**Calculated change in volume per atom and maximum gap near the Fermi level of silicon-doped crystals**

The 12 silicon-doped crystals below are listed with their change in volume per atom and maximum gap near the Fermi level, computed by PBE in VASP 6.6.1.

```
crystal     crystal structure                                                               defect  change in volume (%)  max. gap near the Fermi level (eV)
LiIO3                    P6_3                                           Si-doped, cell of 30 atoms                 −2.90                               3.366
GaAlAs2                  P3m1                                           Si-doped, cell of 36 atoms                  0.02                               0.575
ScNiSb           half-Heusler                                           Si-doped, cell of 24 atoms                 −1.62                               0.261
Al3InAs4                P-43m                                           Si-doped, cell of 32 atoms                  0.05                               1.063
BP                      I-4m2  Si-doped, +1.5% biaxial strain in the (001) plane, cell of 32 atoms                  1.30                               1.035
TaAlO4                 I4_1md                                           Si-doped, cell of 36 atoms                 −1.02                               2.472
Al2O3                     R-3                                           Si-doped, cell of 40 atoms                  1.65                               4.507
Cs2AgBiCl6              Fm-3m                                           Si-doped, cell of 40 atoms                 −2.25                               1.593
GaIn3O6                    R3                                           Si-doped, cell of 40 atoms                 −0.43                               1.000
ZrO2                   P2_1/c                                           Si-doped, cell of 24 atoms                 −2.37                               3.867
GeC7                    P-43m                                           Si-doped, cell of 64 atoms                 −0.51                               2.439
CaAs2O6                 P-31m                                           Si-doped, cell of 27 atoms                 −1.37                               3.292
```

Of the crystals listed, Si-doped Al2O3 has the largest maximum gap near the Fermi level (4.507 eV) and Si-doped ScNiSb the smallest (0.261 eV). No clear relation between maximum gap near the Fermi level and change in volume per atom appears in this table. The 6 crystals that contain oxygen have a mean maximum gap near the Fermi level of 3.084 eV, the remaining ones 1.161 eV.